The table lists the calculated density, Poisson's ratio and elastic constant C12 of 7 crystals that contain strontium, obtained with SevenNet-l3i5+D3(BJ) in SevenNet. Unlike the other columns, the mean atomic mass follows directly from the formula.

```
crystal                density (g/cm³)  Poisson's ratio  C12 (GPa)  mean atomic mass (u)
Sr2SiCO6 (R32)                    3.36             0.34       55.2                  31.1
SrS (rock salt)                   3.70             0.27       22.1                  59.8
Sr4Sb2O (I4/mmm)                  4.85             0.30       30.1                  87.1
SrTe (rock salt)                  4.93             0.31       16.1                 107.6
SrO (rock salt)                   5.01             0.23       40.0                  51.8
Sr3TaGa3Si2O14 (P321)             5.05             0.30       65.3                  40.6
Sr2Ca2BiSbO (I4mm)                5.17             0.31       41.4                  86.0
```

In this set, the elastic constant C12 does not follow the Poisson's ratio in any clear way. Among these crystals, Sr2SiCO6 has the highest Poisson's ratio, at 0.34, and SrO the lowest Poisson's ratio, at 0.23.